This table reports calculated density of states near the Fermi level, mean nearest-neighbour distance and formation energy for 6 crystals that contain lithium. The calculations used rVV10 in the unnamed plane-wave code. The mean atomic mass is not a result of the calculations but follows directly from the chemical formula.

```json
[
  {"crystal": "Li2Mg", "structure": "cubic Laves", "DOS within 0.2 eV of the Fermi level (states/eV per atom)": 0.52, "mean nearest-neighbour distance (Å)": 2.9008, "mean atomic mass (u)": 12.73, "formation energy (eV/atom)": -0.006},
  {"crystal": "LiAgTcCl6", "structure": "R3", "DOS within 0.2 eV of the Fermi level (states/eV per atom)": 1.21, "mean nearest-neighbour distance (Å)": 2.4171, "mean atomic mass (u)": 47.17, "formation energy (eV/atom)": -1.030},
  {"crystal": "CsLiCoF4", "structure": "P4/mmm", "DOS within 0.2 eV of the Fermi level (states/eV per atom)": 0.65, "mean nearest-neighbour distance (Å)": 2.1812, "mean atomic mass (u)": 39.25, "formation energy (eV/atom)": -2.371},
  {"crystal": "CsLiCuF4", "structure": "P4/mmm", "DOS within 0.2 eV of the Fermi level (states/eV per atom)": 0.13, "mean nearest-neighbour distance (Å)": 2.1648, "mean atomic mass (u)": 39.91, "formation energy (eV/atom)": -2.317},
  {"crystal": "Ca2LiOsO6", "structure": "Fm-3m", "DOS within 0.2 eV of the Fermi level (states/eV per atom)": 0.43, "mean nearest-neighbour distance (Å)": 2.0646, "mean atomic mass (u)": 37.33, "formation energy (eV/atom)": -2.179},
  {"crystal": "LiHgB2C2", "structure": "P-3m1", "DOS within 0.2 eV of the Fermi level (states/eV per atom)": 0.24, "mean nearest-neighbour distance (Å)": 1.9236, "mean atomic mass (u)": 42.20, "formation energy (eV/atom)": -0.031}
]
```

In most cases, the mean nearest-neighbour distance is larger where the density of states near the Fermi level is higher. LiAgTcCl6 and Li2Mg run counter to this trend. The density of states near the Fermi level is 1.21 states/eV per atom for LiAgTcCl6 and 0.52 states/eV per atom for Li2Mg, whereas the mean nearest-neighbour distance is 2.4171 Å and 2.9008 Å, so that the mean nearest-neighbour distance of LiAgTcCl6 is smaller despite its higher density of states near the Fermi level. With 2.9008 Å, Li2Mg shows the largest mean nearest-neighbour distance of the crystals listed, whereas LiHgB2C2 shows the smallest mean nearest-neighbour distance, 1.9236 Å.